**Crystals that contain europium: density and volume per atom**

The density and volume per atom below were calculated for 12 crystals that contain europium with SevenNet-l3i5, using SevenNet 0.13.0. The mean atomic mass column is derived from the formula, not computed.

```json
[
  {"crystal": "NaEuTl2", "structure": "P4/mmm", "density (g/cm³)": 8.110, "mean atomic mass (u)": 146, "volume per atom (Å³)": 29.88},
  {"crystal": "EuCuP", "structure": "P6_3/mmc", "density (g/cm³)": 6.950, "mean atomic mass (u)": 82, "volume per atom (Å³)": 19.63},
  {"crystal": "EuTiO3", "structure": "cubic perovskite", "density (g/cm³)": 6.747, "mean atomic mass (u)": 50, "volume per atom (Å³)": 12.20},
  {"crystal": "EuMg2Bi2", "structure": "P-3m1", "density (g/cm³)": 6.431, "mean atomic mass (u)": 124, "volume per atom (Å³)": 31.94},
  {"crystal": "Eu3Te2S", "structure": "P-3m1", "density (g/cm³)": 6.389, "mean atomic mass (u)": 124, "volume per atom (Å³)": 32.19},
  {"crystal": "Eu2TeS", "structure": "P4/mmm", "density (g/cm³)": 6.238, "mean atomic mass (u)": 116, "volume per atom (Å³)": 30.85},
  {"crystal": "EuSiN2", "structure": "P3m1", "density (g/cm³)": 6.146, "mean atomic mass (u)": 52, "volume per atom (Å³)": 14.05},
  {"crystal": "Eu2Sc2As2C", "structure": "P-6m2", "density (g/cm³)": 5.532, "mean atomic mass (u)": 79, "volume per atom (Å³)": 23.83},
  {"crystal": "NaEuCd2", "structure": "P4/mmm", "density (g/cm³)": 5.528, "mean atomic mass (u)": 100, "volume per atom (Å³)": 30.02},
  {"crystal": "Eu4Cl5F3", "structure": "P-43m", "density (g/cm³)": 4.825, "mean atomic mass (u)": 70, "volume per atom (Å³)": 24.15},
  {"crystal": "EuAl3Ga", "structure": "I-4m2", "density (g/cm³)": 4.683, "mean atomic mass (u)": 61, "volume per atom (Å³)": 21.46},
  {"crystal": "EuAl9NiPd", "structure": "P-6m2", "density (g/cm³)": 4.254, "mean atomic mass (u)": 47, "volume per atom (Å³)": 18.21}
]
```

Eu3Te2S has the largest volume per atom in the table, 32.19 Å³, and EuTiO3 the smallest volume per atom, 12.20 Å³. On the whole, the volume per atom is larger where the mean atomic mass is higher.

NaEuTl2 and Eu2TeS are an exception. With 146 u against 116 u, NaEuTl2 has the higher mean atomic mass, yet its volume per atom of 29.88 Å³ is smaller than the 30.85 Å³ of Eu2TeS. A further exception: with 82 u against 70 u, EuCuP has a higher mean atomic mass than Eu4Cl5F3, yet a smaller volume per atom (19.63 Å³ against 24.15 Å³).